# Crystals of two elements, calculated heat capacity at 300 K and minimum direct gap

This record gives calculated heat capacity at 300 K and minimum direct gap for 7 crystals of two elements. The calculations were run in Quantum ESPRESSO 7.5 with PBEsol.

```
crystal,structure,isobaric heat capacity at 300 K (J/(K·mol of atoms)),minimum direct gap (eV)
Rb2O,antifluorite,25.73,2.21
AgBr,rock salt,26.07,2.57
AlN,R3m,15.28,4.05
GaN,rock salt,20.71,2.82
SiC,wurtzite,13.63,3.86
SiSe2,I-42d,22.34,2.33
AlN,rock salt,16.30,5.60
```

The upper end of the minimum direct gap range was 5.60 eV, for AlN (rock salt). The lower end was 2.21 eV, for Rb2O. In most cases, the crystals with the larger minimum direct gap showed the lower heat capacity at 300 K. AlN (rock salt) and SiC went against this trend. AlN (rock salt) had the larger minimum direct gap of the two (5.60 eV against 3.86 eV), yet its heat capacity at 300 K was higher: 16.30 J/(K·mol of atoms) against 13.63 J/(K·mol of atoms).